We calculated the band gaps of 9 crystals that contain oxygen with PBE0@PBE, using GPAW. The results are shown in the table below. The atomic positions and cell shapes come from an earlier relaxation with PBEsol. The mean atomic mass is not a result of the calculations. It follows directly from the chemical formula. One point to remember is that some of these crystals exist only on paper. Calculations of this kind do not show whether they can all be made.

```json
[
  {"crystal": "KMgBO3", "structure": "P6_3/mmc", "band gap (eV)": 6.9, "mean atomic mass (u)": 20},
  {"crystal": "Ge2CO6", "structure": "C2", "band gap (eV)": 6.5, "mean atomic mass (u)": 28},
  {"crystal": "CsNaI2O8", "structure": "R-3m", "band gap (eV)": 5.2, "mean atomic mass (u)": 45},
  {"crystal": "LiTaO3", "structure": "P6_322", "band gap (eV)": 5.8, "mean atomic mass (u)": 47},
  {"crystal": "HfGeO4", "structure": "Cmmm", "band gap (eV)": 4.2, "mean atomic mass (u)": 53},
  {"crystal": "WSnO4", "structure": "Pnna", "band gap (eV)": 2.5, "mean atomic mass (u)": 61},
  {"crystal": "KHf2SbO6", "structure": "I-42m", "band gap (eV)": 3.7, "mean atomic mass (u)": 61},
  {"crystal": "BaCaHf2O6", "structure": "P4/mmm", "band gap (eV)": 6.2, "mean atomic mass (u)": 63},
  {"crystal": "LiAu7O4", "structure": "C2/m", "band gap (eV)": 2.1, "mean atomic mass (u)": 121}
]
```

As a rule, crystals with a larger band gap have a lower mean atomic mass, though the rule does not hold in every case. We can see an exception when we compare BaCaHf2O6 with HfGeO4. BaCaHf2O6 has the larger band gap (6.2 eV against 4.2 eV), and yet its mean atomic mass of 63 u is higher than the 53 u of HfGeO4. Among these crystals, the band gap is largest for KMgBO3, where it reaches 6.9 eV. It is smallest for LiAu7O4, at 2.1 eV.